### Crystals of space group F-43m: Young's modulus, Poisson's ratio and mean nearest-neighbour distance

These 6 crystals of space group F-43m are listed with their Young's modulus, Poisson's ratio and mean nearest-neighbour distance, which we calculated with r2SCAN in GPAW.

\begin{tabular}{lrrr}
\hline
crystal & Young's modulus (GPa) & Poisson's ratio & mean nearest-neighbour distance (Å) \\
\hline
Li2InNi & 77.6 & 0.2894 & 2.670 \\
Li2InAg & 56.1 & 0.3077 & 2.838 \\
Li2ZnGe & 108.2 & 0.1674 & 2.648 \\
Li2AlPt & 106.3 & 0.3023 & 2.612 \\
Li2AgPb & 51.5 & 0.3114 & 2.899 \\
Li2CuSn & 91.6 & 0.2302 & 2.717 \\
\hline
\end{tabular}

Crystals with a larger mean nearest-neighbour distance tend to have a lower Young's modulus, though not in every case. The trend fails for Li2ZnGe and Li2AlPt. Li2ZnGe leads in mean nearest-neighbour distance, 2.648 Å to 2.612 Å, and yet its Young's modulus of 108.2 GPa is higher than the 106.3 GPa of Li2AlPt. The largest mean nearest-neighbour distance belongs to Li2AgPb, at 2.899 Å, and the smallest mean nearest-neighbour distance to Li2AlPt, at 2.612 Å.